Using PBEsol calculations run in VASP 6.6.1, the minimum direct gap, mean nearest-neighbour distance and ionisation energy were determined for 8 films with (001) faces. The results are shown below.

```
crystal       crystal structure                    film  minimum direct gap (eV)  mean nearest-neighbour distance (Å)  ionisation energy (eV)
MgO(001)              rock salt                   4.2 Å                    3.415                                 2.11                     5.3
NaClO4(001)                Cmcm                  14.2 Å                    5.899                                 1.61                     7.6
GaAlN2(001)                   –  8 Å, Al at the surface                    2.534                                 2.03                     5.0
ZnP2(001)              P4_32_12                  18.4 Å                    1.663                                 2.22                     5.0
Li2PtF6(001)           P4_2/mnm                  18.3 Å                    2.320                                 1.95                     6.9
HfSnO4(001)              P2_1/c                  10.7 Å                    2.372                                 2.01                     6.7
TaNO(001)                  C2/m                   6.4 Å                    1.965                                 1.93                     6.1
AgCl(001)                     –  8 Å, Ag at the surface                    2.507                                 2.69                     5.4
```

Of the crystals listed, NaClO4(001) has the largest minimum direct gap (5.899 eV), while the smallest minimum direct gap belongs to ZnP2(001) (1.663 eV). The ionisation energy and the minimum direct gap do not appear to be related in any consistent way for these crystals. Separating the table into the 4 crystals that contain oxygen and the rest gives mean values of the minimum direct gap of 3.413 eV and 2.256 eV respectively.